# Calculation of electron affinity, ionisation energy and band gap for films with (010) faces

For 7 films with (010) faces, the electron affinity, ionisation energy and band gap were calculated with PBE using SIESTA, and the values are given below. Before the values were calculated, the structures were relaxed with LDA.

```json
[
  {"crystal": "ZrHfO4(010)", "crystal structure": "Pmmn", "film": "7.1 Å", "electron affinity (eV)": 2.1, "ionisation energy (eV)": 5.567, "band gap (eV)": 3.5},
  {"crystal": "Ga3AlAs4(010)", "crystal structure": "Cm", "film": "4.0 Å", "electron affinity (eV)": 3.6, "ionisation energy (eV)": 5.476, "band gap (eV)": 1.9},
  {"crystal": "Zn2CdHg2Te5(010)", "crystal structure": "Cm", "film": "6.6 Å", "electron affinity (eV)": 3.3, "ionisation energy (eV)": 4.936, "band gap (eV)": 1.7},
  {"crystal": "SnSiO4(010)", "crystal structure": "Cmmm", "film": "6.4 Å", "electron affinity (eV)": 5.7, "ionisation energy (eV)": 7.481, "band gap (eV)": 1.8},
  {"crystal": "BaSrCuO3(010)", "crystal structure": "Imm2", "film": "8.0 Å", "electron affinity (eV)": 2.2, "ionisation energy (eV)": 2.922, "band gap (eV)": 0.7},
  {"crystal": "Al4InSbAs4(010)", "crystal structure": "Imm2", "film": "4.1 Å", "electron affinity (eV)": 3.5, "ionisation energy (eV)": 4.987, "band gap (eV)": 1.5},
  {"crystal": "Sr3Ca2O5(010)", "crystal structure": "C2/m", "film": "5.2 Å", "electron affinity (eV)": 0.9, "ionisation energy (eV)": 2.262, "band gap (eV)": 1.4}
]
```

For ZrHfO4(010) a band gap of 3.5 eV was obtained, the largest in the set, and for BaSrCuO3(010) one of 0.7 eV, the smallest. Crystals with a larger band gap tend to have a higher ionisation energy as well. Against the trend, a larger band gap is found for ZrHfO4(010) than for SnSiO4(010) (3.5 eV and 1.8 eV), whereas the ionisation energy of ZrHfO4(010) is lower: 5.567 eV, compared with 7.481 eV.